## Refractive index and transverse speed of sound for a set of crystals that contain tantalum

I calculated the refractive index and transverse speed of sound of 13 crystals that contain tantalum with PBEsol in the unnamed code, and the results are in the table below.

```
crystal,structure,long-wavelength refractive index,transverse speed of sound (km/s)
TaBO4,I4_1/amd,2.3,4.54
KTaO3,cubic perovskite,2.3,4.28
KLiTa2O6,Fm-3m,2.3,4.21
Mg2TaSb3O12,Cmm2,2.1,3.85
Ba2TaAlO6,Fm-3m,2.2,3.69
TaV3O10,P1,2.8,3.47
LiTaO3,R3c,2.3,3.45
LaTaO4,Cmc2_1,2.3,2.98
TaAgO3,R-3c,2.6,2.78
ScTaPb2O6,P2_1/c,2.6,2.71
LuTa2InO8,P2,2.2,2.68
Ba2LaTaO6,C2/m,2.2,2.47
Ta2Zn3CdN6,C2,3.0,2.11
```

The transverse speed of sound ranges from 2.11 km/s for Ta2Zn3CdN6 to 4.54 km/s for TaBO4. I don't see a clear connection between the refractive index and the transverse speed of sound in these results.

Keep in mind that these calculations say nothing about whether each crystal can actually be made. Some of them are known only on paper.